Ionisation energy and band gap of films with (001) faces

The table contains 9 films with (001) faces together with their ionisation energy and band gap, which were calculated with LDA in CP2K 2026.2. The crystal structures used here had been relaxed beforehand with r2SCAN.

```
crystal         crystal structure    film  ionisation energy (eV)  band gap (eV)
Cs2Se(001)                   Pnma  10.7 Å                     2.9           1.38
YSc4N5(001)                  I4/m   4.6 Å                     3.6           0.46
KNaTe(001)                   Pnma  18.5 Å                     3.8           1.74
Na4ZnCdS4(001)               I222  21.8 Å                     4.9           1.86
Na3SbS4(001)                I-43m  14.2 Å                     6.2           1.87
CaTiO3(001)                  Pnma   5.3 Å                     6.3           2.89
Ga2O3(001)                   C2/m  22.6 Å                     7.2           1.05
CaMoO4(001)                I4_1/a  11.3 Å                     7.7           3.25
GeO2(001)                  rutile   5.8 Å                     8.3           2.28
```

At the top end, the ionisation energy of GeO2(001) was 8.3 eV. At the bottom end was Cs2Se(001), with an ionisation energy of 2.9 eV. When the crystals were compared, those with a higher ionisation energy mostly also had a larger band gap. An exception to this was Ga2O3(001): its ionisation energy (7.2 eV) was higher than that of Na4ZnCdS4(001) (4.9 eV), but its band gap (1.05 eV) was smaller than that of Na4ZnCdS4(001) (1.86 eV). The 4 crystals that contain oxygen had a mean ionisation energy of 7.4 eV, while the mean for the remaining crystals was 4.3 eV.